Net spin moment per atom and Fermi velocity across crystals of two elements

We report net spin moment per atom and Fermi velocity of 6 crystals of two elements, all computed with rSCAN using VASP. The calculations use structures previously relaxed with r2SCAN.

| crystal | net moment per atom (μB) | mean Fermi velocity (×10⁵ m/s) |
|---|---|---|
| CoNi | 1.231 | 3.46 |
| CoCu | 0.892 | 5.03 |
| MnAs | 1.816 | 5.60 |
| MnP | 1.456 | 4.38 |
| MnSb | 1.861 | 5.76 |
| MnBi | 1.974 | 6.83 |

Net spin moment per atom and Fermi velocity tend to increase together across the table. The trend does not hold for CoNi and CoCu: with a larger net spin moment per atom (1.231 μB against 0.892 μB), CoNi has a lower Fermi velocity (3.46 ×10⁵ m/s against 5.03 ×10⁵ m/s). The net spin moment per atom grows monotonically down the group (MnP 1.456 μB, MnAs 1.816 μB, MnSb 1.861 μB, MnBi 1.974 μB).